# Calculated band gaps for crystals that contain lanthanum

We calculated the band gaps of 13 crystals that contain lanthanum. The method was AM05. The program was VASP 6.6.1. The results are collected in the table below. The structures used here were not relaxed with the same method. They were relaxed beforehand with r2SCAN. One column is different from the others. The mean atomic mass comes from the formula, not from the calculations.

```json
[
  {"crystal": "NaLaTi2O6", "structure": "P4/mmm", "mean atomic mass (u)": 35.36, "band gap (eV)": 1.91},
  {"crystal": "NaLaZr2O6", "structure": "Pmma", "mean atomic mass (u)": 44.03, "band gap (eV)": 3.61},
  {"crystal": "NaLaZr2O6", "structure": "P4/mmm", "mean atomic mass (u)": 44.03, "band gap (eV)": 3.12},
  {"crystal": "Ca2LaTaO6", "structure": "C2/m", "mean atomic mass (u)": 49.60, "band gap (eV)": 3.42},
  {"crystal": "La2TiO5", "structure": "Pnma", "mean atomic mass (u)": 50.71, "band gap (eV)": 3.34},
  {"crystal": "LaYIn2O6", "structure": "P3m1", "mean atomic mass (u)": 55.35, "band gap (eV)": 1.53},
  {"crystal": "La2LuAlO6", "structure": "P4/mmm", "mean atomic mass (u)": 57.58, "band gap (eV)": 1.28},
  {"crystal": "LaMnPO", "structure": "P4/nmm", "mean atomic mass (u)": 60.21, "band gap (eV)": 0.36},
  {"crystal": "NaLaHf2O6", "structure": "P4/mmm", "mean atomic mass (u)": 61.49, "band gap (eV)": 3.55},
  {"crystal": "La2MnAlSe6", "structure": "Fm-3m", "mean atomic mass (u)": 83.36, "band gap (eV)": 0.00},
  {"crystal": "La2In8Co", "structure": "P4/mmm", "mean atomic mass (u)": 114.12, "band gap (eV)": 0.00},
  {"crystal": "La3Pt3As4", "structure": "I-43d", "mean atomic mass (u)": 130.17, "band gap (eV)": 0.00},
  {"crystal": "La3Au3As4", "structure": "I-43d", "mean atomic mass (u)": 130.73, "band gap (eV)": 0.53}
]
```

There is a tendency in the table. Crystals with a higher mean atomic mass generally show a smaller band gap. It holds for most crystals, but not necessarily for all. The trend has exceptions, and NaLaHf2O6 and NaLaTi2O6 are one example. NaLaHf2O6 has a higher mean atomic mass than NaLaTi2O6 (61.49 u versus 35.36 u). Still, the band gap of NaLaHf2O6 is larger (3.55 eV versus 1.91 eV). La3Au3As4 and La2MnAlSe6 give a further exception. Look first at the mean atomic mass. La3Au3As4 has 130.73 u, and La2MnAlSe6 has 83.36 u. Now look at the band gap. La3Au3As4 has 0.53 eV, and La2MnAlSe6 has 0.00 eV. So the band gap of La3Au3As4 is larger, even though its mean atomic mass is higher. Consider NaLaTi2O6 1.91 eV, NaLaZr2O6 (P4/mmm) 3.12 eV, NaLaHf2O6 3.55 eV. From one crystal to the next, one element is replaced by the next heavier one in its group. Each time, the band gap increases. Now split the table into two groups. 9 crystals contain oxygen. Their mean band gap is 2.46 eV. The remaining crystals have a mean band gap of 0.13 eV.